This table records the density of states near the Fermi level, mean nearest-neighbour distance and formation energy obtained for 13 crystals of space group I4mm. All values were calculated with r2SCAN in VASP.

| crystal | DOS within 0.2 eV of the Fermi level (states/eV per atom) | mean nearest-neighbour distance (Å) | formation energy (eV/atom) |
|---|---|---|---|
| WSiGe | 0.096 | 2.62 | −0.06 |
| Cd4SnTe2S3 | 0.141 | 2.68 | −0.48 |
| HfCdCu2O4 | 0.253 | 2.06 | −1.38 |
| InCu2AgAu2 | 0.318 | 2.68 | −0.02 |
| InCu2Au2Bi | 0.321 | 2.70 | −0.05 |
| IrWO5 | 0.333 | 1.85 | −1.27 |
| SrPd2SbAs | 0.380 | 2.75 | −0.82 |
| CuGe4Te2Se3 | 0.386 | 2.60 | −0.04 |
| TaSbS5 | 0.437 | 2.36 | −0.23 |
| SrAg2BiP | 0.463 | 2.82 | −0.38 |
| MoSiC | 0.610 | 2.14 | 0.44 |
| Ti3Al2Cu2 | 0.635 | 2.63 | −0.28 |
| Ti3TaGe2 | 0.696 | 2.63 | −0.56 |

Of all entries, the mean nearest-neighbour distance of SrAg2BiP was largest (2.82 Å), and that of IrWO5 was smallest (1.85 Å). No clear relation between mean nearest-neighbour distance and formation energy was seen in this table.